Below are the lattice parameter a, minimum direct gap and maximum zone-centre phonon frequency without LO shift of 6 crystals with the rock-salt structure. All values were calculated with LDA using SIESTA 5.4.2.

| crystal | a (Å) | minimum direct gap (eV) | max. phonon at Γ, no LO shift (cm⁻¹) |
|---|---|---|---|
| SrO | 5.0761 | 3.150 | 231.59 |
| LiCl | 4.9762 | 6.786 | 265.07 |
| MgSe | 5.4286 | 2.617 | 202.28 |
| NaCl | 5.4855 | 5.163 | 194.75 |
| BaS | 6.2954 | 2.141 | 156.82 |
| MgO | 4.1868 | 4.815 | 411.61 |

Without exception, the ranking by lattice parameter a is the ranking by maximum zone-centre phonon frequency without LO shift reversed. With 411.61 cm⁻¹, MgO has the highest maximum zone-centre phonon frequency without LO shift listed, while BaS has the lowest at 156.82 cm⁻¹.